### Point defects in crystals that contain barium and their outward shift of the neighbours, defect formation energy and maximum shift of a host atom

Listed here are 12 point defects in crystals that contain barium with their outward shift of the neighbours, defect formation energy and maximum shift of a host atom. The values come from calculations with PBE, run in VASP.

```
crystal     crystal structure                                                      defect  mean outward shift of neighbours (Å)  defect formation energy (eV)  max. shift of a host atom (Å)
Ba2LaNbO6                C2/m                         La-on-Ba antisite, cell of 30 atoms                                -0.299                           0.2                           0.31
Ba2CuTeO2              P4/mmm                                 O vacancy, cell of 23 atoms                                 0.033                           2.5                           0.22
BaAl5O9              P6_3/mmc                  Al vacancy (4-fold site), cell of 29 atoms                                 0.219                          12.4                           0.30
Ba3Ca                P6_3/mmc                                Ba vacancy, cell of 23 atoms                                -0.028                           1.1                           0.24
BaSrHfTiO6              F-43m                         Sr-on-Hf antisite, cell of 40 atoms                                 0.184                           8.5                           0.64
Ba2AlSb                  Amm2  Ba vacancy (next to 4 Al, 8 Ba and 3 Sb), cell of 31 atoms                                -0.008                           2.0                           0.19
BaSrAl8                  C2/m                  Al vacancy (site 2 of 3), cell of 29 atoms                                -0.109                           1.2                           0.22
Ba3Hf2SnO9              P-3m1                  Ba vacancy (site 2 of 2), cell of 29 atoms                                 0.044                           8.6                           0.09
BaPt2S3              P4_12_12                                Ba vacancy, cell of 23 atoms                                 0.013                           5.2                           0.29
BaTiO3                 C222_1           Ti-on-Ba antisite (site 1 of 2), cell of 30 atoms                                -0.085                           2.9                           1.11
BaSrCd4As4              P-3m1           Cd-on-As antisite (4-fold site), cell of 30 atoms                                 0.091                           2.4                           0.16
BaTiS3                   Amm2                   S vacancy (5-fold site), cell of 29 atoms                                 0.085                           0.8                           0.37
```

The Ti-on-Ba antisite in BaTiO3 shows the largest maximum shift of a host atom in the table (1.11 Å), while the Ba vacancy in Ba3Hf2SnO9 shows the smallest (0.09 Å). No clear relation between defect formation energy and maximum shift of a host atom appears in this table. Among the 3 crystals that contain titanium, the maximum shift of a host atom averages 0.71 Å. The remaining crystals average 0.22 Å. Close in defect formation energy at 8.5 eV and 8.6 eV, the Sr-on-Hf antisite in BaSrHfTiO6 and the Ba vacancy in Ba3Hf2SnO9 stand well apart in maximum shift of a host atom, at 0.64 Å and 0.09 Å.